Below are 6 films with (100) faces that contain oxygen with their minimum direct gap and ionisation energy. I computed every value in SIESTA 5.4.2 at the PBEsol level. All structures come from an earlier relaxation with PBE, and I used them as they were.

```
crystal       crystal structure    film  minimum direct gap (eV)  ionisation energy (eV)
AlGaO3(100)                C2/m  17.7 Å                     2.86                   6.916
SiGeO4(100)                P2_1   8.8 Å                     1.19                   7.073
InCu3O2(100)                 P2   4.6 Å                     0.89                   4.464
ZrO2(100)                Pca2_1   8.0 Å                     3.60                   7.041
SiO2(100)                Pna2_1  10.3 Å                     2.22                   7.044
TiSiO4(100)                Cmmm  12.6 Å                     1.28                   7.563
```

I find the largest minimum direct gap for ZrO2(100) (3.60 eV) and the smallest minimum direct gap for InCu3O2(100) (0.89 eV). Knowing the minimum direct gap of a crystal in this table tells little about its ionisation energy. For the 3 crystals that contain silicon, the minimum direct gap averages 1.56 eV, against 2.45 eV for the remaining ones.